Young's modulus and transverse speed of sound of crystals that contain platinum, calculated values

The table below lists the Young's modulus and transverse speed of sound of 10 crystals that contain platinum. I calculated all values with PET-OMAD-S in UPET 0.3.1.

| crystal | structure | Young's modulus (GPa) | transverse speed of sound (km/s) |
|---|---|---|---|
| PtRu3 | Cu3Au type | 496.74 | 3.654 |
| CoPtO2 | R-3m | 274.46 | 2.966 |
| PtRhMo6 | Pm-3 | 246.30 | 2.759 |
| PdPtAs4 | P2_1/c | 170.77 | 2.681 |
| Pt5Rh3 | I4/mmm | 280.36 | 2.390 |
| PtIrSi | half-Heusler | 234.52 | 2.369 |
| CuPt | WC type | 192.41 | 2.115 |
| Pt5Te4 | P2_1/c | 95.80 | 1.653 |
| PdPtGe | Pm | 99.73 | 1.596 |
| Ag3PtSn4 | P2/m | 57.70 | 1.489 |

- Crystals with a higher transverse speed of sound mostly have a higher Young's modulus as well.
- One counterexample is PtRhMo6 compared with Pt5Rh3. Its transverse speed of sound is higher (2.759 km/s versus 2.390 km/s), while its Young's modulus is lower (246.30 GPa versus 280.36 GPa).
- In this table PtRu3 has the highest Young's modulus, 496.74 GPa, and Ag3PtSn4 the lowest, 57.70 GPa.